Below you will find 14 point defects in crystals that contain gold. Their outward shift of the neighbours, maximum shift of a host atom and defect formation energy were calculated with PBEsol, and VASP 6.6.1 was the program used.

| crystal | crystal structure | defect | mean outward shift of neighbours (Å) | max. shift of a host atom (Å) | defect formation energy (eV) |
|---|---|---|---|---|---|
| CdAuSn2 | P-3m1 | Au-on-Cd antisite, cell of 36 atoms | −0.08 | 0.13 | −0.238 |
| Cu2AuI3 | P3m1 | Cu vacancy (site 2 of 4), cell of 35 atoms | −0.08 | 0.84 | −0.217 |
| AuPd | R-3m | Pd-on-Au antisite, −0.5% biaxial strain in the (0001) plane, cell of 32 atoms | −0.02 | 0.02 | 0.030 |
| AlAuO2 | R-3m | Au vacancy, cell of 27 atoms | 0.07 | 0.07 | 0.112 |
| In2AuSb2 | P-1 | Au-on-In antisite, cell of 30 atoms | −0.09 | 0.39 | 0.196 |
| AuSn2 | fluorite | Sn vacancy, cell of 23 atoms | 0.03 | 0.16 | 0.219 |
| Al4CuAu | I422 | Cu-on-Al antisite, cell of 24 atoms | 0.01 | 0.17 | 0.568 |
| Ti3Au | Pm-3n | Ti-on-Au antisite, cell of 32 atoms | 0.00 | 0.03 | 0.610 |
| CrAuS2 | R-3m | Cr-on-Au antisite, cell of 32 atoms | −0.03 | 0.17 | 0.819 |
| MnAu | CsCl type | Mn vacancy, cell of 31 atoms | −0.11 | 0.11 | 0.824 |
| Ag2AuSn | P4/mmm | Sn vacancy, cell of 31 atoms | −0.06 | 0.06 | 0.990 |
| In3Au2Sb | R3m | Au vacancy (next to 7 In and 1 Sb), +2% biaxial strain in the (0001) plane, cell of 23 atoms | −0.15 | 0.27 | 1.014 |
| Cs6CuAuO2 | P-6m2 | O vacancy, cell of 29 atoms | 0.34 | 0.38 | 3.473 |
| LiLa4AuO8 | Cmmm | La vacancy (site 2 of 2), cell of 27 atoms | 0.12 | 0.28 | 13.284 |

Among these crystals, the O vacancy in Cs6CuAuO2 has the largest outward shift of the neighbours (0.34 Å). The smallest value, −0.15 Å, is found for the Au vacancy in In3Au2Sb. Within this table, knowing the defect formation energy of a crystal does not help to predict its outward shift of the neighbours in any clear way. The 3 crystals that contain oxygen have a mean outward shift of the neighbours of 0.18 Å. For the others, the mean is −0.05 Å.